## Band gaps across a set of crystals of space group P3m1 that contain sulfur

For this exercise we calculated the band gaps of 15 crystals of space group P3m1 that contain sulfur with r2SCAN, using VASP, and collected the results in the table. The column with the mean atomic mass comes straight from the formula, not from the calculations.

| crystal | band gap (eV) | mean atomic mass (u) |
|---|---|---|
| Nb4CS3 | 0.00 | 59.98 |
| Hg4SeS3 | 0.00 | 122.19 |
| NaCu4Se3S | 0.00 | 60.68 |
| NaCu4Se2S2 | 0.00 | 55.47 |
| Zn2HgTeS2 | 0.00 | 87.18 |
| TiMoSeS | 0.00 | 63.71 |
| ZrHfSO | 0.00 | 79.44 |
| ScCuS2 | 1.10 | 43.16 |
| CsLiSO | 1.19 | 46.98 |
| MgCd7Se2S6 | 1.28 | 72.59 |
| Mg3HgSe2S2 | 1.54 | 61.95 |
| LiScS2 | 2.26 | 29.00 |
| MgZn3SeS3 | 2.41 | 49.45 |
| Na12Zn2SeS7 | 2.64 | 32.27 |
| Mg3ZnSe2S2 | 2.67 | 45.04 |

In most cases, the crystal with the larger band gap has the lower mean atomic mass. A counterexample is found in MgCd7Se2S6 and NaCu4Se2S2: 1.28 eV against 0.00 eV in band gap, so MgCd7Se2S6 has the larger band gap, but 72.59 u against 55.47 u in mean atomic mass, so its mean atomic mass is higher. Among the crystals that contain magnesium, 4 in number, the band gap averages 1.98 eV. The other crystals average 0.65 eV.

Whether all of these crystals can be made is not something these calculations can show, and some of them exist only on paper.